Change in volume per atom, density of states near the Fermi level and distance to the site's neighbours of point defects in crystals that contain nitrogen

The table lists the change in volume per atom, density of states near the Fermi level and distance to the site's neighbours of 7 point defects in crystals that contain nitrogen. All values were calculated with r2SCAN+D3(BJ)-ATM in the unnamed code.

\begin{tabular}{lrrrrr}
\hline
crystal & crystal structure & defect & change in volume (\%) & DOS within 0.4 eV of the Fermi level (states/eV per atom) & mean distance to neighbours (Å) \\
\hline
ZrN & rock salt & Se-doped, cell of 54 atoms & 2.5 & 0.328 & 2.542 \\
TaW2Mo2N5 & P3m1 & O-doped, cell of 40 atoms & 0.9 & 0.422 & 2.327 \\
Hf4InN3 & P6\_3/mmc & O-doped, cell of 48 atoms & 0.1 & 0.271 & 2.295 \\
HfNbCN & R3m & 25\% Zr & 0.4 & 0.317 & 2.282 \\
ZrHfTiN3 & P3m1 & 25\% Sc & -0.6 & 0.328 & 2.246 \\
Hf3MoN4 & Pmn2\_1 & 8.33\% Nb & -0.7 & 0.330 & 2.245 \\
Ti2N & I4\_1/amd & 12.5\% V & -1.9 & 0.506 & 1.994 \\
\hline
\end{tabular}

Se-doped ZrN has the largest distance to the site's neighbours, with 2.542 Å. Ti2N with 12.5% V has the smallest, with 1.994 Å. The change in volume per atom and the distance to the site's neighbours tend to rise together. There may be exceptions. Compare HfNbCN with 25% Zr with O-doped Hf4InN3. HfNbCN with 25% Zr has a change in volume per atom of 0.4 %, O-doped Hf4InN3 one of 0.1 %. Still, HfNbCN with 25% Zr has a smaller distance to the site's neighbours, with 2.282 Å against 2.295 Å.